## Table of maximum atomic spin moment, distance to the site's neighbours, change in volume per atom and density of states near the Fermi level for tin-doped crystals

For 7 tin-doped crystals, we calculated the maximum atomic spin moment, distance to the site's neighbours, change in volume per atom and density of states near the Fermi level with PBEsol, using the unnamed code, and gathered the results in the table.

| crystal | crystal structure | defect | max. spin moment of an atom (μB) | mean distance to neighbours (Å) | change in volume (%) | DOS within 0.4 eV of the Fermi level (states/eV per atom) |
|---|---|---|---|---|---|---|
| CsEuSi4 | Pmmm | Sn-doped, cell of 24 atoms | 6.64 | 2.556 | 2.036 | 1.410 |
| FeBi2 | I4/mcm | Sn-doped, cell of 24 atoms | 2.47 | 3.312 | -0.722 | 0.910 |
| Ga4FeCo3 | P4/mmm | Sn-doped, cell of 32 atoms | 0.00 | 2.537 | 1.754 | 0.675 |
| GaCo | CsCl type | Sn-doped, cell of 32 atoms | 0.22 | 2.525 | 1.997 | 0.610 |
| FeGe2 | I4/mcm | Sn-doped, cell of 24 atoms | 1.23 | 2.915 | 2.062 | 0.569 |
| ZrTi2Cr2N5 | R3m | Sn-doped, cell of 40 atoms | 2.21 | 2.158 | 2.363 | 0.369 |
| MnInO3 | P6_3/mmc | Sn-doped, cell of 30 atoms | 3.38 | 2.014 | 3.814 | 0.164 |

- Of all the crystals here, Sn-doped MnInO3 has the largest change in volume per atom (3.814 %) and Sn-doped FeBi2 the smallest (-0.722 %).
- A higher density of states near the Fermi level mostly comes with a smaller change in volume per atom.
- The trend does not hold for Sn-doped CsEuSi4 and Sn-doped Ga4FeCo3. With 1.410 states/eV per atom against 0.675 states/eV per atom, Sn-doped CsEuSi4 is the one whose density of states near the Fermi level is higher, but its change in volume per atom is larger (2.036 % against 1.754 %).
- Split the table in two. The 3 crystals that contain iron average 1.031 % in change in volume per atom, the others 2.553 %.